### Lattice parameter c, volume per atom and density of crystals of space group I4/mmm that contain arsenic

The workflow computed lattice parameter c, volume per atom and density for 12 crystals of space group I4/mmm that contain arsenic. It used SCAN as the method and VASP as the program. The results are collected in the following table. The chemical formula alone gives the mean atomic mass. It is listed for reference, not as a calculated result.

| crystal | c (Å) | volume per atom (Å³) | density (g/cm³) | mean atomic mass (u) |
|---|---|---|---|---|
| KFe2As2 | 14.8810 | 19.25 | 5.2 | 60.13 |
| RbNi2As2 | 13.2045 | 21.17 | 5.5 | 70.54 |
| BaRh2As2 | 13.0001 | 21.10 | 7.8 | 98.60 |
| BaFe2As2 | 12.5947 | 19.21 | 6.9 | 79.77 |
| BaRu2As2 | 12.2873 | 21.21 | 7.7 | 97.86 |
| BaNi2As2 | 11.9060 | 19.82 | 6.8 | 80.91 |
| SrFe2As2 | 11.4992 | 17.67 | 6.6 | 69.83 |
| As2SeO2 | 11.1259 | 14.17 | 6.1 | 52.16 |
| SrNi2As2 | 10.6405 | 17.77 | 6.6 | 70.97 |
| CaFe2As2 | 10.2377 | 15.90 | 6.3 | 60.32 |
| EuNi2As2 | 9.9797 | 16.40 | 8.5 | 83.84 |
| CaNi2As2 | 9.8709 | 16.15 | 6.3 | 61.46 |

In this table, a larger volume per atom tends to go with a larger lattice parameter c. The tendency has exceptions. BaRu2As2 and KFe2As2 are an example of an exception. Although the volume per atom of BaRu2As2 is larger, at 21.21 Å³ against 19.25 Å³, its lattice parameter c is smaller, at 12.2873 Å against 14.8810 Å. For KFe2As2, the lattice parameter c is 14.8810 Å. No other crystal in the table reaches this value. At the other end, CaNi2As2 has the smallest lattice parameter c, 9.8709 Å. The series CaNi2As2 9.8709 Å, SrNi2As2 10.6405 Å, BaNi2As2 11.9060 Å replaces one element by the next one down its group. Each step raises the lattice parameter c.